### Table of surface energy and mean nearest-neighbour distance for films with (11-20) faces that contain sulfur

Here is a table of 8 films with (11-20) faces that contain sulfur with their surface energy and mean nearest-neighbour distance, all calculated with PET-OMat-S in UPET 0.3.1.

```
crystal            crystal structure    film  surface energy (J/m²)  mean nearest-neighbour distance (Å)
Li2S(11-20)                 P6_3/mmc   9.7 Å                   0.45                                 2.31
MgCdS2(11-20)                   P3m1   8.2 Å                   0.41                                 2.44
CdZnS2(11-20)                    R3m   5.9 Å                   0.36                                 2.36
Hg2SeS(11-20)                   P3m1   4.3 Å                   0.07                                 2.51
ZnBe3Se2S2(11-20)                R3m   9.0 Å                   0.28                                 2.15
MgPbSeS(11-20)                   R3m   6.1 Å                   0.52                                 2.59
CdS(11-20)                  wurtzite   8.4 Å                   0.31                                 2.51
Zn2CdHgS4(11-20)                P3m1  10.0 Å                   0.23                                 2.39
```

At the top end of the surface energy column sits MgPbSeS(11-20) with 0.52 J/m². At the bottom end sits Hg2SeS(11-20) with 0.07 J/m². In this table there is no clear relation between the surface energy and the mean nearest-neighbour distance.